A table of gap between filled and empty levels and defect formation energy for point defects in crystals that contain silicon

This table lists the gap between filled and empty levels and defect formation energy of 10 point defects in crystals that contain silicon. All values were calculated with PBE in Quantum ESPRESSO.

```
crystal,crystal structure,defect,gap between filled and empty levels (eV),defect formation energy (eV)
Hf2SiGeO8,I-4,"Hf vacancy (site 1 of 2), cell of 23 atoms",0.000,16.40
Si3Ge3N8,Imm2,"Si vacancy (6-fold site), cell of 27 atoms",1.752,8.25
ScTaSi2O8,I-4m2,"O vacancy (site 1 of 2), cell of 35 atoms",1.957,5.46
TiSiO4,Pnc2,"O vacancy (next to 1 Si and 2 Ti), cell of 23 atoms",0.723,5.45
LuScSi2O7,C2,"O vacancy (site 3 of 4), cell of 32 atoms",3.771,5.35
Si5GeN8,I-4,"Li interstitial, cell of 29 atoms",0.000,3.87
Si2Ge,I-4m2,"Si vacancy (next to 4 Ge), cell of 29 atoms",0.000,2.82
Si6Ge5C,Pmm2,"C-on-Si antisite (site 4 of 4), cell of 48 atoms",0.000,1.98
Si4Ge3Sn,R3m,"Si-on-Ge antisite (site 2 of 3), cell of 32 atoms",0.129,0.08
Ge2SiN4,P2_1/m,"Si-on-Ge antisite (site 1 of 2), cell of 28 atoms",2.696,-2.39
```

Look at the defect formation energy and gap between filled and empty levels columns side by side. No clear trend appears in this set. Compare the O vacancy in TiSiO4 and the O vacancy in LuScSi2O7. Their defect formation energy is nearly the same: 5.45 eV and 5.35 eV. Their gap between filled and empty levels is clearly not: 0.723 eV and 3.771 eV.